# Computed minimum direct gaps across crystals that contain aluminium

We ran vdW-DF-cx calculations in SIESTA for 7 crystals that contain aluminium, and the table shows the resulting minimum direct gaps. The geometries going into these calculations come from a prior relaxation with PBEsol. Mean atomic masses are taken from the formulas and are not part of the calculated output.

<table>
<tr><th>crystal</th><th>structure</th><th>mean atomic mass (u)</th><th>minimum direct gap (eV)</th></tr>
<tr><td>NbAlO4</td><td>C2/m</td><td>30.65</td><td>3.8</td></tr>
<tr><td>Al4GaB7N12</td><td>P3m1</td><td>17.56</td><td>2.8</td></tr>
<tr><td>Al2GaInP4</td><td>Cm</td><td>45.30</td><td>1.7</td></tr>
<tr><td>Sc2AlN3</td><td>C2/c</td><td>26.49</td><td>1.5</td></tr>
<tr><td>AlInCu2O4</td><td>C2/m</td><td>41.61</td><td>1.2</td></tr>
<tr><td>AlGa2In3P6</td><td>P31m</td><td>58.06</td><td>1.1</td></tr>
<tr><td>AlIn4P5</td><td>R3m</td><td>64.11</td><td>1.1</td></tr>
</table>

The 4 crystals that contain indium have a mean minimum direct gap of 1.3 eV. The others average 2.7 eV. There is a general trend in the table for the mean atomic mass to be lower where the minimum direct gap is larger. The trend does not hold for NbAlO4 and Al4GaB7N12. NbAlO4 has a larger minimum direct gap than Al4GaB7N12 (3.8 eV and 2.8 eV). Its mean atomic mass of 30.65 u is still higher than the 17.56 u of Al4GaB7N12.